### Table of density of states near the Fermi level and work function for films that contain gold

This table gives density of states near the Fermi level and work function for 12 films that contain gold. The values are not measured. They were calculated with r2SCAN, using VASP 6.6.1. All structures had first been relaxed with PBEsol. The properties were then calculated with another method.

```
crystal,crystal structure,film,DOS within 0.2 eV of the Fermi level (states/eV per atom),work function (eV)
K2AuHg3(110),–,"9 Å, Au at the surface",0.33,3.034
Gd10Y5Au3Te12(001),–,"9 Å, Gd at the surface",0.49,2.924
TiAu2(001),I4/mmm,4.2 Å,0.78,4.829
Ga2Au(111),antifluorite,7.0 Å,0.38,4.276
LaAu(010),Cmcm,5.7 Å,1.09,2.602
Au3Sn2Bi(110),–,"15 Å, Bi at the surface",0.38,4.226
MnAu2(001),I4/mmm,17.4 Å,0.34,4.729
In2AuSb2(001),P2/c,8.6 Å,0.34,4.272
AuO2(001),I4_1/amd,4.7 Å,1.43,6.833
YAuPb(110),half-Heusler,7.1 Å,0.86,4.110
Ti2CuAu(110),P4mm,9.0 Å,0.74,4.502
ScAu2(100),I4/mmm,7.0 Å,0.48,3.810
```

The density of states near the Fermi level is highest for AuO2(001), at 1.43 states/eV per atom, and lowest for K2AuHg3(110), at 0.33 states/eV per atom. There is no clear trend linking the work function to the density of states near the Fermi level in this set of crystals.